## Data on films that contain phosphorus: density of states near the Fermi level and work function

The density of states near the Fermi level and work function of the 6 films that contain phosphorus in the following table are calculated values, obtained with revPBE as implemented in GPAW. The crystal structures used here had been relaxed beforehand with PBEsol.

```
crystal	crystal structure	film	DOS within 0.2 eV of the Fermi level (states/eV per atom)	work function (eV)
Ta2BP(11-20)	–	8 Å, B at the surface	0.55	4.267
Ta10Ga2B3P5(11-20)	–	8 Å, Ga at the surface	0.63	4.606
TaNbAsP(100)	Imm2	6.7 Å	0.52	4.623
MoP2(010)	Cmc2_1	16.7 Å	0.24	4.710
CoP(001)	Pnma	8.2 Å	0.35	4.981
CdSiP2(11-20)	R3m	5.9 Å	0.47	5.078
```

The density of states near the Fermi level ranges from 0.24 states/eV per atom for MoP2(010) up to 0.63 states/eV per atom for Ta10Ga2B3P5(11-20). There is a general tendency for the work function to be smaller in crystals whose density of states near the Fermi level is higher.

This is not without exceptions. CdSiP2(11-20), whose density of states near the Fermi level of 0.47 states/eV per atom is higher than that of MoP2(010) (0.24 states/eV per atom), has a work function of 5.078 eV, which is larger than the 4.710 eV of MoP2(010). For the 3 crystals that contain tantalum, the mean density of states near the Fermi level comes to 0.57 states/eV per atom, and for the others to 0.35 states/eV per atom.